Worked example with crystals that contain silicon and their minimum direct gap and effective electron mass

In this example we computed the minimum direct gap and effective electron mass of 11 crystals that contain silicon. Every calculation used PBE and was run in SIESTA. The structures used here came from an earlier relaxation with PBEsol.

```json
[
  {"crystal": "Si11Ge3", "structure": "Imm2", "minimum direct gap (eV)": 0.485, "electron mass (mₑ)": 0.3},
  {"crystal": "HfSiGePbO8", "structure": "Imm2", "minimum direct gap (eV)": 0.571, "electron mass (mₑ)": 0.2},
  {"crystal": "Mg2SiSnN4", "structure": "I-4", "minimum direct gap (eV)": 2.613, "electron mass (mₑ)": 0.3},
  {"crystal": "RbLaSi2O6", "structure": "P4/mmm", "minimum direct gap (eV)": 2.665, "electron mass (mₑ)": 0.3},
  {"crystal": "Sr3TaIn3Si2O14", "structure": "P321", "minimum direct gap (eV)": 3.083, "electron mass (mₑ)": 0.5},
  {"crystal": "LuTaSi2O8", "structure": "I-4m2", "minimum direct gap (eV)": 3.701, "electron mass (mₑ)": 1.8},
  {"crystal": "Si3GeO8", "structure": "C2/m", "minimum direct gap (eV)": 3.744, "electron mass (mₑ)": 0.5},
  {"crystal": "SiC", "structure": "wurtzite", "minimum direct gap (eV)": 3.960, "electron mass (mₑ)": 0.4},
  {"crystal": "Hf2SiGeO8", "structure": "I-4", "minimum direct gap (eV)": 4.672, "electron mass (mₑ)": 1.2},
  {"crystal": "LaYSi2O7", "structure": "C2", "minimum direct gap (eV)": 4.898, "electron mass (mₑ)": 0.6},
  {"crystal": "CaLi2SiO4", "structure": "I-42m", "minimum direct gap (eV)": 6.039, "electron mass (mₑ)": 0.5}
]
```

The effective electron mass and the minimum direct gap tended to move together. Crystals whose effective electron mass was larger mostly had a minimum direct gap that was larger. The trend did not hold for every pair. LuTaSi2O8 had the larger effective electron mass (1.8 mₑ against 0.5 mₑ), yet its minimum direct gap (3.701 eV) was smaller than that of CaLi2SiO4 (6.039 eV). The largest effective electron mass in the table belonged to LuTaSi2O8, with 1.8 mₑ, and the smallest to HfSiGePbO8, with 0.2 mₑ.